For 14 crystals that contain copper, the volume per atom and density were calculated with GPAW at the PBEsol+D3(BJ) level and are given in the table. The mean atomic mass is not a result of the calculations. It follows directly from the chemical formula.

```
crystal,structure,volume per atom (Å³),mean atomic mass (u),density (g/cm³)
CuAu3,Cu3Au type,15.4,164,17.66
CuAu,P4/mmm,13.9,130,15.56
CuPd,Cmmm,12.8,85,10.99
Cu3Ge,P-6m2,12.3,66,8.86
AlCu3,Cu3Au type,11.6,54,7.82
AlCu3,Fm-3m,11.6,54,7.79
CuO,WC type,9.1,40,7.27
CuO,P4/mmm,10.7,40,6.18
CuI,zinc blende,25.6,95,6.17
Al3Cu2,P-3m1,14.1,42,4.91
Al2Cu,I4/mcm,13.9,39,4.66
Al2Cu,P4/mmm,15.4,39,4.23
Al3Cu,Cu3Au type,14.2,36,4.22
CuCl2,P4/mmm,23.7,45,3.14
```

For most crystals in the table, a higher density corresponds to a higher mean atomic mass. This does not hold for AlCu3 (Cu3Au type) and CuI: AlCu3 (Cu3Au type) has the higher density of the two, 7.82 g/cm³ compared with 6.17 g/cm³, while its mean atomic mass of 54 u is lower than the 95 u of CuI. CuI is the less dense of the two even though its atoms are heavier. The reason is that they take up more room: the volume per atom is 25.6 Å³ for CuI against 11.6 Å³ for AlCu3 (Cu3Au type). The mean density is 5.61 g/cm³ for the 6 crystals that contain aluminium and 9.48 g/cm³ for all other crystals in the table. With 17.66 g/cm³, CuAu3 has the highest density in the table, while CuCl2 has the lowest, 3.14 g/cm³.